Below you find the transverse speed of sound and Young's modulus of 15 crystals of three elements. None of these values were measured. They were calculated with r2SCAN in the unnamed code.

| crystal | transverse speed of sound (km/s) | Young's modulus (GPa) |
|---|---|---|
| TiNbC2 (I4_1/amd) | 5.86 | 525.36 |
| MnCo2Si (Heusler) | 4.12 | 329.25 |
| ZnGeN2 (R3m) | 3.76 | 216.86 |
| Ta2MoN3 (P-6) | 3.40 | 370.38 |
| GaInP2 (Cm) | 3.13 | 110.63 |
| MgZn2O3 (P6_3mc) | 3.07 | 121.95 |
| TiMnF6 (R-3) | 2.61 | 44.04 |
| Zn6Se5S (R3) | 2.44 | 79.05 |
| Ga3BiAs2 (I-4m2) | 2.43 | 90.29 |
| Sn4Se3S5 (R3m) | 2.37 | 67.12 |
| Sn3Se2S (Immm) | 2.29 | 76.19 |
| InCuSe2 (P-4m2) | 2.03 | 62.11 |
| ZrNbMo2 (Heusler) | 1.91 | 92.27 |
| AgAuSn2 (P-3m1) | 1.46 | 56.99 |
| Cs2SnCl6 (Fm-3m) | 1.37 | 16.45 |

The Young's modulus and the transverse speed of sound tend to move together. Where the Young's modulus is higher, the transverse speed of sound is usually higher too. A few crystals may not follow this. Not every crystal follows this trend. Compare ZrNbMo2 with TiMnF6. ZrNbMo2 has the higher Young's modulus of the two, 92.27 GPa against 44.04 GPa. Yet its transverse speed of sound is lower, 1.91 km/s against 2.61 km/s. The table contains 4 crystals that contain tin. For these, the mean Young's modulus comes to 54.19 GPa. For all others it comes to 185.65 GPa. Let us start with the Young's modulus. TiNbC2 has the highest Young's modulus in the table, at 525.36 GPa. Cs2SnCl6 has the lowest, at 16.45 GPa.